Point defects in crystals that contain boron: distance to the site's neighbours, maximum gap near the Fermi level and change in volume per atom

The table below lists the distance to the site's neighbours, maximum gap near the Fermi level and change in volume per atom of 9 point defects in crystals that contain boron, calculated at the PBEsol level with Quantum ESPRESSO.

```
crystal    crystal structure                      defect  mean distance to neighbours (Å)  max. gap near the Fermi level (eV)  change in volume (%)
GaBP2                   P3m1  Ge-doped, cell of 36 atoms                             2.28                                0.24                -0.058
B3As2P                  Imm2  Se-doped, cell of 30 atoms                             2.10                                0.96                 0.119
KBe2BO3F2                R32   N-doped, cell of 36 atoms                             1.44                                4.16                 0.561
BN                  wurtzite                     4.17% C                             1.58                                4.57                 0.589
AlBPN                    R3m   C-doped, cell of 28 atoms                             1.58                                0.57                 0.807
Al3B5N8                   Cm   C-doped, cell of 32 atoms                             1.59                                1.73                 0.887
BP               zinc blende  Cd-doped, cell of 54 atoms                             2.30                                0.54                 3.199
AlB2N3                  P3m1                      25% Si                             1.83                                2.60                 7.953
Mg3B2O6                 Pnnm                      25% Hg                             2.07                                2.15                10.307
```

For maximum gap near the Fermi level, the extremes are BN with 4.17% C at 4.57 eV and Ge-doped GaBP2 at 0.24 eV, the former being the largest and the latter the smallest in the table. Broadly, distance to the site's neighbours and maximum gap near the Fermi level move in opposite directions: where the distance to the site's neighbours is larger, the maximum gap near the Fermi level is usually smaller. Compare Mg3B2O6 with 25% Hg with C-doped AlBPN: distance to the site's neighbours 2.07 Å against 1.58 Å, maximum gap near the Fermi level 2.15 eV against 0.57 eV. Here the larger distance to the site's neighbours comes with a larger maximum gap near the Fermi level, contrary to the tendency. A similar distance to the site's neighbours does not guarantee a similar maximum gap near the Fermi level. BN with 4.17% C (1.58 Å) and C-doped Al3B5N8 (1.59 Å) have maximum gaps near the Fermi level of 4.57 eV and 1.73 eV respectively.